## Crystals that contain gold: product of resistivity and mean free path, electron mean free path at 300 K and phonon-limited resistivity at 300 K

The values in the following table, the product of resistivity and mean free path, electron mean free path at 300 K and phonon-limited resistivity at 300 K of 18 crystals that contain gold, were obtained from PBEsol calculations in the unnamed plane-wave code. The mean atomic mass listed here follows from the formula and is not an outcome of the calculations.

| crystal | resistivity × mean free path (×10⁻¹⁶ Ω m²) | electron mean free path at 300 K (nm) | mean atomic mass (u) | resistivity from phonons at 300 K (μΩ cm) |
|---|---|---|---|---|
| Au3Pt (I4/mmm) | 10.67 | 45.2 | 196.50 | 2.42 |
| HfAu2 (I4/mmm) | 22.55 | 6.5 | 190.81 | 49.72 |
| InAu5 (R32) | 10.31 | 13.5 | 183.28 | 8.05 |
| AgAu5 (R32) | 9.12 | 27.7 | 182.12 | 3.50 |
| InAu3 (Pmm2) | 10.67 | 10.3 | 176.43 | 10.27 |
| AgAu3 (Pmm2) | 9.05 | 28.8 | 174.69 | 3.27 |
| Au3Pd (Pmm2) | 10.00 | 35.2 | 174.33 | 3.01 |
| CuAu3 (Pmm2) | 8.58 | 21.9 | 163.61 | 4.12 |
| CuAu3 (Cu3Au type) | 11.04 | 27.0 | 163.61 | 4.76 |
| AgAu (Pmmn) | 8.89 | 30.9 | 152.42 | 3.06 |
| KAu2 (P6/mmm) | 24.21 | 18.2 | 144.35 | 12.21 |
| In2Au (P4/mmm) | 12.04 | 7.8 | 142.20 | 16.43 |
| Ag2AuSb (P-3m1) | 10.06 | 8.1 | 133.62 | 13.54 |
| AuPd3 (Pmm2) | 6.59 | 5.5 | 129.06 | 18.40 |
| In4AuPd (P4/mmm) | 10.70 | 16.5 | 127.11 | 6.80 |
| TiAu (P4/nmm) | 13.80 | 9.1 | 122.42 | 15.54 |
| SrCuAuGe2 (I-4m2) | 13.76 | 8.1 | 98.68 | 17.23 |
| Cu3Au (Pmm2) | 8.38 | 25.6 | 96.90 | 3.48 |

Crystals with a higher phonon-limited resistivity at 300 K tend to have a shorter electron mean free path at 300 K. KAu2 and InAu5 provide a counterexample. The phonon-limited resistivity at 300 K of KAu2 is higher (12.21 μΩ cm against 8.05 μΩ cm), but the electron mean free path at 300 K of KAu2 is longer (18.2 nm against 13.5 nm). At 49.72 μΩ cm, the phonon-limited resistivity at 300 K of HfAu2 is the highest in the table. At the other end stands Au3Pt, whose phonon-limited resistivity at 300 K of 2.42 μΩ cm is the lowest.